The following table summarises calculated Fermi velocities for 9 crystals that contain sodium, obtained with r2SCAN in GPAW. The column for the mean atomic mass requires no calculation, as its values are determined by the chemical formula alone.

| crystal | mean atomic mass (u) | mean Fermi velocity (×10⁵ m/s) |
|---|---|---|
| NaHg2 (P6/mmm) | 141 | 9.7 |
| NaLiHg (P-6m2) | 77 | 7.3 |
| NaSb (zinc blende) | 72 | 3.1 |
| NaSb (P4/mmm) | 72 | 12.0 |
| Na3Hg (Fm-3m) | 67 | 8.1 |
| NaLi2Pb (Heusler) | 61 | 6.6 |
| NaS (CsCl type) | 28 | 5.1 |
| NaS (P6_3/mmc) | 28 | 1.3 |
| NaTiO2 (R-3m) | 26 | 3.0 |

The mean atomic mass and the Fermi velocity broadly rise together. Where the mean atomic mass is higher, the Fermi velocity is usually higher too. The trend does not hold for every pair. For NaSb (zinc blende) the mean atomic mass is 72 u, higher than the 61 u of NaLi2Pb, but the Fermi velocity of NaSb (zinc blende) is 3.1 ×10⁵ m/s, which is lower than the 6.6 ×10⁵ m/s found for NaLi2Pb. Separating the table into the 3 crystals that contain mercury and the rest gives mean values of the Fermi velocity of 8.4 ×10⁵ m/s and 5.2 ×10⁵ m/s respectively.